# Comparing minimum direct gap and effective electron mass among crystals that contain lead

The table summarizes rSCAN results from VASP for the minimum direct gap and effective electron mass of 9 crystals that contain lead. All calculations start from structures that had already been relaxed with PBEsol. The mean atomic mass is not a calculated result but follows directly from the chemical formula.

```
crystal            minimum direct gap (eV)  electron mass (mₑ)  mean atomic mass (u)
TiSnPb2S6 (Amm2)                      1.61               1.139                  77.3
HfTiPb2S6 (Amm2)                      1.25               0.504                  83.3
HfSnPb3O7 (I4mm)                      2.44               0.497                  85.9
ZrTiPb2S6 (Amm2)                      1.22               0.496                  74.6
CsRbPbCl6 (F-43m)                     1.59               0.448                  70.9
HgPb2Te2Se (P3m1)                     0.89               0.402                 158.2
Sr2TiPbO6 (I4/m)                      2.14               0.391                  52.6
CaPbS2 (R-3m)                         2.11               0.298                  77.8
CsPbI3 (I4/mcm)                       1.69               0.189                 144.2
```

No obvious connection between the minimum direct gap and the effective electron mass emerges from these values. Among these crystals, TiSnPb2S6 has the largest effective electron mass at 1.139 mₑ, while CsPbI3 has the smallest at 0.189 mₑ. The 4 crystals that contain titanium have a mean effective electron mass of 0.633 mₑ, compared with 0.367 mₑ for the rest.